# Computed mean nearest-neighbour distance and bulk modulus of crystals of space group P4/mmm that contain oxygen

The table lists mean nearest-neighbour distance and bulk modulus for 9 crystals of space group P4/mmm that contain oxygen. All values were calculated with SevenNet-l3i5+D3(BJ) in SevenNet.

```
crystal    mean nearest-neighbour distance (Å)  bulk modulus (GPa)
Ca2TiSiO6                                1.966               212.4
LaAl2BiO6                                2.046               212.1
KNaTa2O6                                 2.151               194.1
Ca2TaAlO6                                2.039               181.5
TaAlPb2O6                                2.096               179.2
NaYSn2O6                                 2.166               159.7
Ba2TaAlO6                                2.143               157.4
NaSn2BiO6                                2.176               152.9
Sr2ScNbO6                                2.149               151.6
```

Crystals with a higher bulk modulus mostly have a smaller mean nearest-neighbour distance. The rule has exceptions. Compare KNaTa2O6 with TaAlPb2O6. The bulk modulus of KNaTa2O6 is higher: 194.1 GPa against 179.2 GPa. The mean nearest-neighbour distance of KNaTa2O6 is larger: 2.151 Å against 2.096 Å. NaYSn2O6 and Sr2ScNbO6 likewise run against the tendency. The bulk modulus of NaYSn2O6, 159.7 GPa, is higher than that of Sr2ScNbO6, 151.6 GPa. The mean nearest-neighbour distance of NaYSn2O6, 2.166 Å, is still larger than that of Sr2ScNbO6, 2.149 Å. At 2.176 Å, NaSn2BiO6 has the largest mean nearest-neighbour distance in the table. At the other end stands Ca2TiSiO6, with 1.966 Å.